The table lists the calculated band gap and ionisation energy of 6 films that contain bromine. All values were obtained with LDA in CP2K. The structures used here come from a prior relaxation with PBEsol.

| crystal | crystal structure | film | band gap (eV) | ionisation energy (eV) |
|---|---|---|---|---|
| KBrF6(11-20) | R-3 | 3.8 Å | 3.8 | 8.9 |
| CsBrF(110) | I4/mmm | 12.1 Å | 2.5 | 5.8 |
| CsRbSiI5Br(010) | Imm2 | 4.0 Å | 0.9 | 5.7 |
| Ag5Br2Cl3(100) | Immm | 5.9 Å | 0.3 | 5.7 |
| Cu2BrCl(010) | Pmc2_1 | 13.2 Å | 1.0 | 5.4 |
| KTiPBr(11-20) | R3m | 3.8 Å | 0.2 | 3.2 |

The ionisation energy and the band gap tend to rise together: where the ionisation energy is higher, the band gap is mostly larger as well. Compared with Cu2BrCl(010), Ag5Br2Cl3(100) has a higher ionisation energy (5.7 eV against 5.4 eV) but a band gap that is smaller (0.3 eV against 1.0 eV). This pair runs against the tendency. The ionisation energy is highest for KBrF6(11-20), at 8.9 eV, and lowest for KTiPBr(11-20), at 3.2 eV.